### Table of maximum zone-centre phonon frequency without LO shift and volume per atom for crystals of space group Pmm2

Below are maximum zone-centre phonon frequency without LO shift and volume per atom of 15 crystals of space group Pmm2, all computed with EAM using LAMMPS.

| crystal | max. phonon at Γ, no LO shift (cm⁻¹) | volume per atom (Å³) |
|---|---|---|
| NiCu2Pt | 280.39 | 11.8 |
| Fe3CoNi4Pt4 | 270.34 | 12.0 |
| Fe2CoNi3Pd2 | 277.55 | 12.2 |
| Co6CuPd | 304.98 | 11.7 |
| AgAuPd2 | 182.18 | 15.8 |
| FeCo2Pt | 303.45 | 11.6 |
| Co6NiPt | 313.06 | 11.4 |
| Fe3Co2Ni7 | 310.84 | 11.1 |
| Fe3CoNi5Pt3 | 278.56 | 11.7 |
| Fe2Ni3Pt3 | 266.19 | 12.2 |
| FeCo2Pd | 280.16 | 12.2 |
| Fe4Ni2PdPt | 266.45 | 12.1 |
| Fe2CoNi | 296.94 | 11.4 |
| FeCo2Ni | 307.52 | 11.2 |
| CoNi2Cu6Pt3 | 285.65 | 11.7 |

The highest maximum zone-centre phonon frequency without LO shift belongs to Co6NiPt (313.06 cm⁻¹), the lowest to AgAuPd2 (182.18 cm⁻¹). Crystals whose maximum zone-centre phonon frequency without LO shift is higher tend to have a smaller volume per atom. Compared with Fe3CoNi4Pt4, FeCo2Pd has a higher maximum zone-centre phonon frequency without LO shift (280.16 cm⁻¹, 270.34 cm⁻¹) and still a larger volume per atom (12.2 Å³, 12.0 Å³). The 11 crystals that contain cobalt have a mean maximum zone-centre phonon frequency without LO shift of 293.55 cm⁻¹, the others one of 248.80 cm⁻¹.

These calculations say nothing about whether all of the crystals can be made. Some are known only on paper.